Unnamed-code calculations at the r2SCAN+rVV10 level provide the band gaps listed here for 8 crystals of two elements. The column for mean atomic mass is derived from the formula alone.

| crystal | structure | mean atomic mass (u) | band gap (eV) |
|---|---|---|---|
| GaI3 | P2_1/c | 112.6 | 2.46 |
| GaSe | P-6m2 | 74.3 | 1.43 |
| Pb3O4 | Pbam | 97.9 | 1.26 |
| ZnO | P4_2/mnm | 40.7 | 1.16 |
| PdAl | CsCl type | 66.7 | 0.00 |
| AlNi | CsCl type | 42.8 | 0.00 |
| YSi | Cmcm | 58.5 | 0.00 |
| LuH2 | fluorite | 59.0 | 0.00 |

In most cases, the crystals whose band gap is larger also have a higher mean atomic mass. One exception is ZnO: its band gap is larger than that of PdAl (1.16 eV against 0.00 eV), yet its mean atomic mass is lower (40.7 u against 66.7 u).